Below are the band gaps of 9 crystals of space group C2/m that contain oxygen. They were calculated with AM05. The program was SIESTA. The crystal structures had been relaxed beforehand with a different method, PBE. The column for mean atomic mass needs no calculation. It is taken from the chemical formula.

\begin{tabular}{lrr}
\hline
crystal & mean atomic mass (u) & band gap (eV) \\
\hline
Al4GeO8 & 23.7 & 3.54 \\
Mg5ZnO6 & 23.6 & 3.44 \\
Ba2LaNbO6 & 60.2 & 3.00 \\
ZnSiO3 & 28.3 & 2.66 \\
MgZnO2 & 30.4 & 2.26 \\
NaCrO2 & 26.7 & 1.35 \\
ZrHfGe2O8 & 45.2 & 1.18 \\
NaFeO2 & 27.7 & 0.00 \\
NaVO2 & 26.5 & 0.00 \\
\hline
\end{tabular}

The 3 crystals that contain sodium have a mean band gap of 0.45 eV. The remaining crystals have a mean of 2.68 eV. No clear link between the band gap and the mean atomic mass appears in this table.